**Calculated work function and density of states near the Fermi level of films with (010) faces**

For 9 films with (010) faces, the work function and density of states near the Fermi level were calculated with rSCAN, using GPAW 26.7.0, and are collected in the table below. Before these calculations, the structures had been relaxed with PBE.

| crystal | crystal structure | film | work function (eV) | DOS within 0.2 eV of the Fermi level (states/eV per atom) |
|---|---|---|---|---|
| ReW(010) | – | 9 Å, Re at the surface | 5.1 | 1.00 |
| W5Mo(010) | Cmmm | 9.0 Å | 4.9 | 0.64 |
| ZrSi(010) | – | 8 Å, Si at the surface | 3.6 | 0.43 |
| PtGe2(010) | Pnnm | 15.7 Å | 4.7 | 0.42 |
| TaW(010) | – | 9 Å, Ta at the surface | 4.9 | 0.77 |
| WMo3Si8(010) | Immm | 3.9 Å | 4.6 | 1.07 |
| Pt2SiGe(010) | Pmn2_1 | 11.6 Å | 4.9 | 0.28 |
| CoCuSi2(010) | Pmn2_1 | 10.4 Å | 4.9 | 0.36 |
| TiTaSi4(010) | P2_1/m | 7.2 Å | 4.5 | 0.38 |

Of the crystals in the table, WMo3Si8(010) has the highest density of states near the Fermi level (1.07 states/eV per atom) and Pt2SiGe(010) has the lowest density of states near the Fermi level (0.28 states/eV per atom). No clear connection between the density of states near the Fermi level and the work function can be read from this table. If we take only the 4 crystals that contain tungsten, the mean density of states near the Fermi level is 0.87 states/eV per atom. The crystals outside this group give a mean of 0.37 states/eV per atom.